## Calculated surface energy and mean nearest-neighbour distance of films that contain aluminium

Calculations with PET-MAD-S 1.6 in UPET 0.3.1 gave the surface energy and mean nearest-neighbour distance shown here for 14 films that contain aluminium.

| crystal | crystal structure | film | surface energy (J/m²) | mean nearest-neighbour distance (Å) |
|---|---|---|---|---|
| AlGaSbP(11-20) | P3m1 | 8.2 Å | 0.47 | 2.418 |
| AlIn3P4(11-20) | P3m1 | 4.1 Å | 0.59 | 2.418 |
| AlAs(10-10) | wurtzite | 17.4 Å | 0.75 | 2.432 |
| Al2InAs2P(100) | I-4m2 | 10.1 Å | 0.77 | 2.439 |
| Al6As5P(10-10) | P31m | 6.0 Å | 0.81 | 2.409 |
| LaAlSi2(11-20) | P-3m1 | 6.2 Å | 1.03 | 2.610 |
| AlWO4(010) | P2_1/c | 4.5 Å | 1.11 | 1.795 |
| Al2Cu(001) | Immm | 8.3 Å | 1.14 | 2.634 |
| AlCuAg(11-20) | P3m1 | 7.0 Å | 1.20 | 2.528 |
| GaAlAs2(110) | Pmn2_1 | 7.2 Å | 1.26 | 2.495 |
| AlCu(10-10) | R-3m | 5.6 Å | 1.28 | 2.484 |
| ScAlN2(11-20) | P-6m2 | 5.2 Å | 1.60 | 1.964 |
| MgAl2Cu(001) | Cmcm | 3.5 Å | 1.61 | 2.530 |
| YSc2AlN4(11-20) | R3m | 7.9 Å | 2.52 | 2.079 |

Sorting the entries by surface energy does not bring the mean nearest-neighbour distance into any clear order. ScAlN2(11-20) and MgAl2Cu(001) have nearly the same surface energy (1.60 J/m² and 1.61 J/m²), but their mean nearest-neighbour distance differs clearly: 1.964 Å and 2.530 Å. Across the table, the mean nearest-neighbour distance ranges from 1.795 Å for AlWO4(010) to 2.634 Å for Al2Cu(001).